**Density of states near the Fermi level, maximum atomic spin moment and degree of spin polarisation near the Fermi level for a set of crystals that contain cobalt**

Listed below are the calculated density of states near the Fermi level, maximum atomic spin moment and degree of spin polarisation near the Fermi level of 7 crystals that contain cobalt. The calculations were done with LDA (VWN) in FLEUR. All structures were taken from an earlier relaxation with PBEsol.

| crystal | structure | DOS within 0.2 eV of the Fermi level (states/eV per atom) | max. spin moment of an atom (μB) | degree of spin polarisation (%) |
|---|---|---|---|---|
| MgCoO2 | R-3m | 0.67 | 2.6 | 100.00 |
| CoNi | WC type | 1.05 | 1.7 | 70.10 |
| HfCo2Pt2 | I4/mmm | 0.93 | 1.5 | 50.05 |
| CoCu | P-3m1 | 0.63 | 1.6 | 45.40 |
| FeCo3 | Cu3Au type | 1.30 | 2.4 | 38.85 |
| GaCo3Ge2 | P6/mmm | 0.89 | 0.1 | 22.78 |
| CoRu2 | P6_3/mmc | 1.07 | 0.9 | 2.91 |

Looking down the table, one sees that the maximum atomic spin moment mostly follows the degree of spin polarisation near the Fermi level: crystals with a higher degree of spin polarisation near the Fermi level usually have a larger maximum atomic spin moment. A comparison of HfCo2Pt2 with FeCo3 runs against this tendency: HfCo2Pt2 has a higher degree of spin polarisation near the Fermi level (50.05 % against 38.85 %), and yet its maximum atomic spin moment, 1.5 μB, is smaller than the 2.4 μB of FeCo3.